The density and density of states near the Fermi level of crystals that contain aluminium

Here are the density and density of states near the Fermi level I calculated for 6 crystals that contain aluminium, using PBE+D3 as implemented in Quantum ESPRESSO. Unlike the other columns, the mean atomic mass was not calculated but simply taken from the formula.

```
crystal   structure  density (g/cm³)  mean atomic mass (u)  DOS within 0.2 eV of the Fermi level (states/eV per atom)
LiAl        WC type              1.8                    17                                                       0.27
LiAl3    Cu3Au type              2.3                    22                                                       0.31
AlSbP2          R3m              3.4                    53                                                       0.15
ZnAl        WC type              5.0                    46                                                       0.35
AlIn        WC type              5.4                    71                                                       0.45
AlCu         P4/mmm              5.8                    45                                                       0.32
```

The density of states near the Fermi level ranges from 0.15 states/eV per atom for AlSbP2 up to 0.45 states/eV per atom for AlIn. The density of states near the Fermi level follows the density fairly well, in the sense that crystals whose density is higher mostly have a higher density of states near the Fermi level too. AlSbP2 and LiAl go against the trend. With a density of 3.4 g/cm³, AlSbP2 lies above LiAl at 1.8 g/cm³, while its density of states near the Fermi level is lower, at 0.15 states/eV per atom against 0.27 states/eV per atom.